### Crystals of four elements, with minimum direct gap and effective hole mass

Listed: minimum direct gap and effective hole mass of 16 crystals of four elements, computed with optB88-vdW in VASP 6.6.1. Structures were relaxed beforehand with PBEsol, not with the method used here. No calculation was needed for the mean atomic mass, which follows directly from the formula.

| crystal | structure | mean atomic mass (u) | minimum direct gap (eV) | hole mass (mₑ) |
|---|---|---|---|---|
| LuScSi2O7 | C2 | 35.28 | 4.9 | 2.646 |
| HfCdB2O6 | R-3 | 40.85 | 4.6 | 1.186 |
| BaZrB2O6 | R-3 | 34.62 | 4.4 | 3.008 |
| LuYAl2O6 | P4/mmm | 41.38 | 3.7 | 0.753 |
| ScInSi2O7 | C2 | 29.81 | 3.7 | 2.268 |
| Sc2AlGaO6 | P-6m2 | 28.26 | 3.4 | 1.181 |
| Ga2InBiO6 | R3 | 55.92 | 2.6 | 1.845 |
| YScAl2O6 | P4/mmm | 28.38 | 2.5 | 0.709 |
| Sr3ZrTi2O9 | P-3m1 | 39.59 | 2.5 | 1.204 |
| CaTi2SnO6 | Pmm2 | 35.05 | 2.0 | 1.223 |
| MgGePN | P3m1 | 35.48 | 2.0 | 0.336 |
| Ba3Ti2PbO9 | Cmmm | 57.26 | 1.9 | 1.339 |
| Mg2Cd2SO3 | P4/mmm | 44.19 | 1.6 | 0.581 |
| LaNbPb2O6 | Fm-3m | 74.22 | 1.6 | 0.562 |
| Ti2SnPbO6 | P4/mmm | 51.76 | 1.3 | 0.414 |
| NaInPI | R3m | 73.92 | 1.2 | 0.326 |

- The minimum direct gap ranges from 1.2 eV for NaInPI to 4.9 eV for LuScSi2O7.
- Where the minimum direct gap is larger, the effective hole mass is usually larger as well.
- Compare LuYAl2O6 (minimum direct gap 3.7 eV, effective hole mass 0.753 mₑ) with Ba3Ti2PbO9 (minimum direct gap 1.9 eV, effective hole mass 1.339 mₑ). LuYAl2O6 has the larger minimum direct gap, yet the smaller effective hole mass.
- Averaged over the 3 crystals that contain lead, the minimum direct gap is 1.6 eV. Over the remaining crystals it is 3.0 eV.